Calculated formation energy and volume per atom for crystals that contain thulium

What follows are calculated formation energy and volume per atom for 16 crystals that contain thulium. I did the calculations in VASP 6.6.1 at the PBE level. The column with the mean atomic mass is taken from the formula, not from the calculations.

```
crystal     structure  mean atomic mass (u)  formation energy (eV/atom)  volume per atom (Å³)
TmCo4B4      P4_2/nmc                    50                       -0.52                   9.6
Tm2Ni3B6         Cmmm                    53                       -0.59                  10.3
TmCrC2           Pnma                    61                       -0.20                  11.4
Tm2Co17B3        R-3m                    62                       -0.09                  11.8
TmMn12Fe        Fm-3c                    63                        0.05                  12.2
Tm5Fe9P7         Amm2                    74                       -0.72                  14.2
Tm2V17B2         C2/m                    58                        0.07                  14.8
TmGa2Ni3       P6/mmm                    81                       -0.55                  14.8
TmCr4Al8       I4/mmm                    46                       -0.21                  15.4
TmNiP        P6_3/mmc                    86                       -1.23                  16.4
TmMnAl9      P6_3/mmc                    42                       -0.14                  17.5
TmFe6Sb6         Cmcm                    95                        0.00                  17.8
Tm2CrPtGe2       Pmmn                   122                       -0.74                  19.2
Tm3Al10Co        Pmmm                    60                       -0.34                  19.3
TmCo4Sn8       I4/mmm                   104                        0.10                  19.8
Tm5Co2Sb       I4/mcm                   136                       -0.45                  23.3
```

Formation energy and mean atomic mass don't seem to be connected here in any obvious way. Split by whether they contain nickel, the crystals give mean formation energies of -0.79 eV/atom (those 3) and -0.25 eV/atom (the rest).